### Crystals that contain calcium: formation energy, density and mean nearest-neighbour distance

Calculations with PET-MAD-S 1.6, carried out in UPET, yielded the formation energy, density and mean nearest-neighbour distance of the 16 crystals that contain calcium shown in the table. The mean atomic mass follows from the composition and is therefore not a calculated result.

```
crystal     structure  mean atomic mass (u)  formation energy (eV/atom)  density (g/cm³)  mean nearest-neighbour distance (Å)
CaBPF10         P-62m                    21                       -3.28            2.911                                1.585
CaSi6N8          Imm2                    21                       -1.28            3.041                                1.760
CaHfF6          Fm-3m                    42                       -4.15            3.596                                2.033
CaHgF4         P4/mmm                    53                       -2.95            6.308                                2.373
SrCaF4          Fd-3m                    34                       -4.26            3.795                                2.402
SrCaF4         P4/nmm                    34                       -4.26            3.798                                2.423
CaZn5           F-43m                    61                       -0.14            5.968                                2.763
CaZrPd4Bi2       R-3m                   122                       -0.62            9.825                                2.772
SrCaPCl        P4/mmm                    49                       -1.85            2.963                                2.869
CaLa2S4         I-42d                    64                       -2.52            4.472                                2.874
CaGa5           F-43m                    65                       -0.15            5.459                                2.911
CaPb2SbP         P3m1                   121                       -0.53            6.474                                2.915
CaSbBr           Fdd2                    81                       -1.00            4.225                                2.939
CaCd2Sb2        P-3m1                   102                       -0.59            5.839                                2.946
CaLa2Te4        I-42d                   118                       -1.90            6.004                                3.228
Ca3In           Fm-3m                    59                       -0.28            3.035                                3.470
```

With 3.470 Å, the mean nearest-neighbour distance of Ca3In is the largest in the table. That of CaBPF10, 1.585 Å, is the smallest. Crystals with a larger mean nearest-neighbour distance tend to have a higher mean atomic mass as well. One departure is seen for Ca3In, whose mean nearest-neighbour distance of 3.470 Å is larger than the 2.772 Å of CaZrPd4Bi2, while its mean atomic mass of 59 u is lower than the 122 u of CaZrPd4Bi2. SrCaPCl and CaPb2SbP are nearly alike in mean nearest-neighbour distance (2.869 Å and 2.915 Å) yet differ clearly in mean atomic mass (49 u and 121 u).